I ran PBEsol calculations in Quantum ESPRESSO on 9 crystals of space group P2/m to get their density, mean nearest-neighbour distance and net spin moment per atom. The table gives the results.

```
crystal	density (g/cm³)	mean nearest-neighbour distance (Å)	net moment per atom (μB)
Li2CoGeO4	4.936	1.974	0.375
Ni2AgAu	12.745	2.649	0.194
FeCoNiPd	9.805	2.532	1.388
CoCu	9.367	2.428	0.816
ZrTi2VS8	3.716	2.379	0.069
CoNi2Pd	10.096	2.533	0.877
HfTi2VS8	4.394	2.379	0.069
VCuHI2	5.994	2.356	0.000
Co4NiCu2Ir	11.338	2.480	0.971
```

On the whole, the density is higher where the mean nearest-neighbour distance is larger. ZrTi2VS8 does not fit this: its mean nearest-neighbour distance is larger than that of Li2CoGeO4 (2.379 Å against 1.974 Å), yet its density is lower (3.716 g/cm³ against 4.936 g/cm³). The mean nearest-neighbour distance ranges from 1.974 Å for Li2CoGeO4 to 2.649 Å for Ni2AgAu.